## Elastic constant C13, Debye temperature and elastic constant C11 calculated for crystals of space group P3m1

We calculated the elastic constant C13, Debye temperature and elastic constant C11 of 14 crystals of space group P3m1 with MACE-MPA-0 in MACE. The results are collected in the table.

```
crystal     C13 (GPa)  elastic Debye temperature (K)  C11 (GPa)
Al6AsP2N3        82.5                         508.45     156.84
ZnCd2Te3         23.3                         163.06      58.20
Fe2CoNi          91.9                         360.73     226.46
AlGa3SbP3        41.3                         339.29     106.51
HfTiMo2CN3      201.7                         518.69     460.41
Mg4SiSnO8        54.2                         367.06     122.50
AlGa2N3          60.5                         653.33     329.07
ZnInNiBi         37.9                         203.10      88.43
EuSnN2           64.1                         125.24      85.58
InBSb2           49.2                         197.17      58.52
ZrTiVN3         185.9                         659.38     387.37
Al2Ga6As7N       42.9                         288.63     108.19
Co11Pd3         104.1                         441.90     326.61
Hg6TeSe4S        26.4                         140.69      58.05
```

The elastic constant C11 and the Debye temperature tend to rise together: a higher elastic constant C11 usually comes with a higher Debye temperature. EuSnN2 does not follow this tendency: its elastic constant C11 is higher than that of ZnCd2Te3 (85.58 GPa compared with 58.20 GPa), yet its Debye temperature is lower (125.24 K compared with 163.06 K). Crystals that contain nitrogen, 6 in this table, reach a mean Debye temperature of 458.95 K. The remaining crystals have a mean of 276.62 K. The Debye temperature ranges from 125.24 K for EuSnN2 to 659.38 K for ZrTiVN3.

The calculations leave open whether all of these crystals can be made. Some of them have only been proposed on paper.